Listed in this table are 19 crystals of two elements, together with their mean nearest-neighbour distance, degree of spin polarisation near the Fermi level and net spin moment per atom. All values were calculated with PBE using VASP 6.6.1.

```
crystal     structure  mean nearest-neighbour distance (Å)  degree of spin polarisation (%)  net moment per atom (μB)
CrTe        rock salt                                2.861                               91                      2.00
Ni2Pd            Immm                                2.552                               82                      0.57
Ni2Pd        P6_3/mmc                                2.453                               78                      0.57
Fe2Ni    antifluorite                                2.376                               76                      2.16
Ni5Pt            P2/m                                2.497                               75                      0.59
Ni2Cu       CdI2 type                                2.486                               70                      0.29
FeB          I4_1/amd                                1.968                               68                      0.68
FePd        NiAs type                                2.681                               66                      1.61
Fe4Pt          I4/mmm                                2.509                               64                      2.24
PrY              R-3m                                3.579                               61                      1.32
Fe3C2          I4/mmm                                1.891                               43                      0.83
GaFe3        P6_3/mmc                                2.506                               35                      1.66
LuNi5          P6/mmm                                2.483                               33                      0.26
Co2Ru3          P-3m1                                2.410                               32                      0.48
MnSn           P4/mmm                                2.940                               27                      1.69
TiAu             Pmma                                2.834                               27                      0.45
ScFe2     cubic Laves                                2.600                               23                      0.91
Ti3Mo           Fm-3m                                2.780                               12                      0.53
HfFe2     cubic Laves                                2.610                                1                      1.07
```

The values of the mean nearest-neighbour distance and those of the net spin moment per atom vary independently of one another, as far as this table shows. A mean net spin moment per atom of 1.40 μB is found for the 8 crystals that contain iron, and one of 0.80 μB for all other crystals in the table.

The net spin moment per atom ranges from 0.26 μB for LuNi5 to 2.24 μB for Fe4Pt. With respect to mean nearest-neighbour distance, GaFe3 and LuNi5 are almost alike, at 2.506 Å and 2.483 Å. With respect to net spin moment per atom, they are not: 1.66 μB against 0.26 μB.